**Crystals of three elements: calculated elastic constant C33, maximum zone-centre phonon frequency without LO shift and minimum optical phonon frequency**

For 12 crystals of three elements, the elastic constant C33, maximum zone-centre phonon frequency without LO shift and minimum optical phonon frequency were calculated with MACE-MPA-0. The program used was MACE. The table below shows the results.

| crystal | C33 (GPa) | max. phonon at Γ, no LO shift (cm⁻¹) | min. optical phonon at Γ (cm⁻¹) |
|---|---|---|---|
| NbAlC2 (R-3m) | 516.5 | 638 | 137.9 |
| GaInN2 (P3m1) | 278.9 | 634 | 101.5 |
| ZrV2Si2 (I4/mmm) | 264.5 | 445 | 116.0 |
| Al2Ni2Cu (P3m1) | 261.7 | 362 | 130.0 |
| VWN2 (P3m1) | 228.2 | 501 | 81.9 |
| Nb2AgRu (P4/mmm) | 200.5 | 159 | 67.3 |
| Ca3TiO5 (I4/mcm) | 167.6 | 809 | −156.3 |
| BaPbO2 (P4/mmm) | 145.1 | 255 | −260.6 |
| Sc4Sb2O (I4/mmm) | 121.0 | 472 | 68.3 |
| Ce2AsP (R-3m) | 106.3 | 232 | 110.1 |
| NaLi7O4 (R-3m) | 84.7 | 792 | −79.6 |
| Cd2AsBr (P3m1) | 79.1 | 138 | 39.6 |

In general, the elastic constant C33 is higher where the minimum optical phonon frequency is higher, although there are exceptions. Ce2AsP and Nb2AgRu do not follow this tendency. Ce2AsP has the higher minimum optical phonon frequency (110.1 cm⁻¹ against 67.3 cm⁻¹), but its elastic constant C33 is lower (106.3 GPa against 200.5 GPa). Split the table in two groups. The 4 crystals that contain oxygen have a mean elastic constant C33 of 129.6 GPa, and all others have a mean of 242.0 GPa.

A reminder on reading the phonon table: negative entries are not real negative frequencies but imaginary ones. Where they appear, the structure is not stable in this form.